Density and mean nearest-neighbour distance computed for crystals of three elements

The table lists the density and mean nearest-neighbour distance of 16 crystals of three elements. All values were calculated with PBEsol in VASP 6.6.1.

| crystal | structure | density (g/cm³) | mean nearest-neighbour distance (Å) |
|---|---|---|---|
| AlNiCu3 | Cm | 7.75 | 2.5039 |
| Co2NiCu2 | Imm2 | 9.37 | 2.4293 |
| Th2ZrO6 | P-3m1 | 9.11 | 2.2742 |
| Zr3TiS8 | R-3m | 3.69 | 2.4797 |
| ZrWC | Fmmm | 12.26 | 2.3989 |
| V2Cu3Sb4 | P6_3/mmc | 8.02 | 2.6006 |
| Ti2NiS4 | C2/m | 4.39 | 2.3410 |
| GdNiBi | half-Heusler | 10.63 | 2.7832 |
| BaSrPb2 | Amm2 | 7.00 | 3.3097 |
| NbCo6Mo | P-6m2 | 10.01 | 2.4502 |
| Zr3HfC4 | P4/mmm | 8.24 | 2.3165 |
| HgZnTe2 | P2 | 7.84 | 2.6751 |
| Co3IrRu | I4mm | 13.25 | 2.4844 |
| Al5InP6 | C222 | 2.84 | 2.3819 |
| Ta2NbCo9 | R3m | 11.84 | 2.4560 |
| Na3BSe3 | C2/c | 3.25 | 2.3830 |

At 3.3097 Å, the mean nearest-neighbour distance of BaSrPb2 is the largest in the set. At 2.2742 Å, that of Th2ZrO6 is the smallest. The density and the mean nearest-neighbour distance do not appear to be related in any clear way in these data.